### Films that contain oxygen: ionisation energy and minimum direct gap

For each of 10 films that contain oxygen, ionisation energy and minimum direct gap are given. These were obtained with TPSS, run in VASP. Structures were relaxed beforehand with r2SCAN, not with the method used here.

| crystal | crystal structure | film | ionisation energy (eV) | minimum direct gap (eV) |
|---|---|---|---|---|
| Li5AlO4(010) | Pmmn | 6.4 Å | 4.73 | 3.3 |
| ThSO(100) | P4/nmm | 7.9 Å | 4.99 | 2.3 |
| In2O3(0001) | R-3c | 4.9 Å | 5.44 | 1.3 |
| LiInO2(110) | I4_1/amd | 6.1 Å | 5.44 | 1.8 |
| ZnO(110) | zinc blende | 8.0 Å | 5.80 | 1.3 |
| BeO(001) | P4_2/mnm | 13.4 Å | 6.98 | 5.7 |
| GeO2(101) | rutile | 7.3 Å | 7.30 | 2.2 |
| SnO2(110) | rutile | 13.5 Å | 7.53 | 1.1 |
| SiO2(001) | P4_12_12 | 5.3 Å | 7.98 | 3.7 |
| SiGeO4(100) | Cmmm | 15.3 Å | 8.01 | 3.1 |

Knowing the minimum direct gap of a crystal here says little about its ionisation energy. Of all entries, BeO(001) has the largest minimum direct gap (5.7 eV) and SnO2(110) the smallest (1.1 eV).